What follows are 15 sheets that contain oxygen with their electron affinity and ionisation energy. Every value comes from our own PBEsol calculations in GPAW 26.7.0.

| crystal | electron affinity (eV) | ionisation energy (eV) |
|---|---|---|
| MnH2O2 | 1.660 | 1.761 |
| CdPbO2 | 2.420 | 3.955 |
| MgPbO2 | 2.871 | 4.471 |
| NbI2O | 4.363 | 5.228 |
| SnPHO3 | 1.798 | 5.855 |
| Sn3Se3S2O | 4.993 | 6.125 |
| CdSbO3 | 5.902 | 6.162 |
| Sb2BrClO2 | 4.876 | 6.685 |
| NiPtO4 | 6.678 | 7.281 |
| YClO | 2.288 | 7.301 |
| CdAsO3 | 6.175 | 7.303 |
| Sn3S2O4 | 4.693 | 7.495 |
| CdPO3 | 6.031 | 7.626 |
| NiCl2O8 | 6.276 | 7.700 |
| In2Cd2O5 | 6.798 | 7.718 |

There is a rough trend in the table: a larger electron affinity mostly comes with a higher ionisation energy. For Sn3Se3S2O and YClO the rule breaks down. The electron affinity is 4.993 eV for Sn3Se3S2O and 2.288 eV for YClO, while the ionisation energy is 6.125 eV for Sn3Se3S2O and 7.301 eV for YClO, so the ionisation energy of Sn3Se3S2O is lower.